### Worked example: mean nearest-neighbour distance and ionisation energy of films that contain barium

The values in the table are not measured but calculated: mean nearest-neighbour distance and ionisation energy for 9 films that contain barium, obtained with r2SCAN in VASP.

| crystal | crystal structure | film | mean nearest-neighbour distance (Å) | ionisation energy (eV) |
|---|---|---|---|---|
| Ba2Li2CS(11-20) | P-6m2 | 6.2 Å | 2.344 | 2.376 |
| BaS(11-20) | NiAs type | 6.6 Å | 3.058 | 3.990 |
| BaSnS2(010) | P2_1/c | 12.1 Å | 2.693 | 4.026 |
| BaSe(110) | rock salt | 13.9 Å | 3.214 | 4.027 |
| BaCd2P2(11-20) | P-3m1 | 4.5 Å | 2.680 | 4.074 |
| Ba2TaBiO6(010) | C2/m | 12.2 Å | 2.128 | 5.283 |
| BaMoS4(001) | I4_1/a | 4.1 Å | 2.353 | 6.127 |
| BaNiF4(010) | Cmc2_1 | 14.4 Å | 2.087 | 6.531 |
| BaWO4(001) | I4_1/a | 9.4 Å | 1.947 | 7.260 |

- Looking down the mean nearest-neighbour distance column, the largest value belongs to BaSe(110) (3.214 Å) and the smallest to BaWO4(001) (1.947 Å).
- Here the mean nearest-neighbour distance and the ionisation energy tend to move in opposite directions.
- Check BaSe(110) and Ba2Li2CS(11-20) for yourself. BaSe(110) has the larger mean nearest-neighbour distance (3.214 Å, against 2.344 Å for Ba2Li2CS(11-20)), yet its ionisation energy (4.027 eV) is higher than that of Ba2Li2CS(11-20) (2.376 eV).
- Compare Ba2Li2CS(11-20) with BaMoS4(001). Their mean nearest-neighbour distances are almost equal, 2.344 Å and 2.353 Å, while their ionisation energies differ clearly: 2.376 eV against 6.127 eV.